Values of density of states near the Fermi level and lattice parameter a are given for 8 crystals of space group I4_1md that contain nitrogen. All were obtained from PBEsol calculations performed with the unnamed code.

\begin{tabular}{lrr}
\hline
crystal & DOS within 0.2 eV of the Fermi level (states/eV per atom) & a (Å) \\
\hline
VMoN & 0.475 & 4.12 \\
TiSiN & 0.751 & 4.16 \\
TiMoN & 0.818 & 4.19 \\
TiWN & 0.564 & 4.21 \\
WMoN & 0.635 & 4.23 \\
TiNbCN & 0.343 & 4.33 \\
HfNbCN & 0.303 & 4.48 \\
ZrNbCN & 0.325 & 4.51 \\
\hline
\end{tabular}

In general, the lattice parameter a is smaller where the density of states near the Fermi level is higher. TiMoN departs from this tendency: its density of states near the Fermi level is higher than that of VMoN (0.818 states/eV per atom against 0.475 states/eV per atom), yet its lattice parameter a is larger (4.19 Å against 4.12 Å). The density of states near the Fermi level ranges from 0.303 states/eV per atom for HfNbCN to 0.818 states/eV per atom for TiMoN. Such results leave open whether every crystal listed can be synthesized. Several are hypothetical structures.